What follows are calculated minimum direct gaps for 9 crystals that contain lithium. I did the calculations in CP2K 2026.2 at the PBE+D3(BJ) level. The crystal structures I started from were relaxed with PBEsol. The mean atomic mass I list is simply worked out from the formula of each crystal.

```
crystal       structure  mean atomic mass (u)  minimum direct gap (eV)
SrLi4CS           P-6m2                 22.78                      1.0
Sr2Li2TeC        Pmn2_1                 54.79                      0.7
Li3N           P6_3/mmc                  8.71                      2.2
LiAgTe     half-Heusler                 80.80                      0.8
LiP2HO6             R32                 16.59                      3.2
LiCu7O4            C2/m                 42.98                      0.9
Li3As          P6_3/mmc                 23.94                      2.0
Li2HIO             Pnma                 31.56                      4.5
LiAgF4           P2_1/c                 31.80                      1.8
```

Li2HIO comes out on top in minimum direct gap at 4.5 eV, while Sr2Li2TeC sits at the bottom with 0.7 eV. Where the mean atomic mass is higher, the minimum direct gap is mostly smaller. Li2HIO and SrLi4CS don't fit the trend. Although Li2HIO has the higher mean atomic mass (31.56 u versus 22.78 u), its minimum direct gap is larger: 4.5 eV against 1.0 eV. I averaged the minimum direct gap separately: 2.9 eV for the 3 crystals that contain oxygen, and 1.4 eV for the rest.